Calculation record: mean nearest-neighbour distance, density, maximum zone-centre phonon frequency without LO shift and formation energy of crystals of space group Fmm2

Calculations with PET-MAD-S 1.6 in UPET gave the mean nearest-neighbour distance, density, maximum zone-centre phonon frequency without LO shift and formation energy of 18 crystals of space group Fmm2, which the table reports.

| crystal | mean nearest-neighbour distance (Å) | density (g/cm³) | max. phonon at Γ, no LO shift (cm⁻¹) | formation energy (eV/atom) |
|---|---|---|---|---|
| PtRu7 | 2.649 | 13.658 | 242 | 0.01 |
| W4Mo3 | 2.739 | 15.274 | 213 | 0.00 |
| W10Si5Ge | 2.514 | 14.808 | 464 | -0.10 |
| Au2HgSnTe2S2 | 2.564 | 7.531 | 287 | -0.10 |
| W5Si7Ge3 | 2.600 | 10.664 | 418 | -0.16 |
| Ga2Ag2Te3Se | 2.700 | 6.664 | 259 | -0.20 |
| Ag2HgSnTe2S2 | 2.580 | 6.093 | 285 | -0.23 |
| ZnRh2Ge3 | 2.568 | 8.694 | 277 | -0.26 |
| VWMoSi6 | 2.559 | 7.084 | 454 | -0.40 |
| Pd12Sn3Sb | 2.770 | 11.291 | 195 | -0.47 |
| ZrTa2MoSi2 | 2.607 | 10.274 | 393 | -0.57 |
| ZrTa2NbSi2 | 2.632 | 9.918 | 386 | -0.66 |
| K2HgSnTe2S2 | 2.700 | 3.970 | 315 | -0.69 |
| Na2Ga2Te3Se | 2.751 | 4.866 | 248 | -0.79 |
| TaNb7N8 | 2.227 | 8.956 | 727 | -1.37 |
| Cs2PtH3F3 | 2.070 | 4.912 | 2390 | -1.47 |
| Cs2PtI3F3 | 2.504 | 4.895 | 536 | -1.67 |
| Cs2PtBr3F3 | 2.465 | 4.849 | 538 | -1.84 |

- The maximum zone-centre phonon frequency without LO shift ranges from 195 cm⁻¹ for Pd12Sn3Sb to 2390 cm⁻¹ for Cs2PtH3F3.
- In most cases, a larger mean nearest-neighbour distance goes with a lower maximum zone-centre phonon frequency without LO shift.
- The tendency does not hold for ZrTa2NbSi2 compared with ZnRh2Ge3. Although the mean nearest-neighbour distance of ZrTa2NbSi2 is larger, at 2.632 Å against 2.568 Å, its maximum zone-centre phonon frequency without LO shift of 386 cm⁻¹ is higher than the 277 cm⁻¹ of ZnRh2Ge3.
- For the 3 crystals that contain fluorine, the mean maximum zone-centre phonon frequency without LO shift is 1155 cm⁻¹. The remaining entries average 344 cm⁻¹.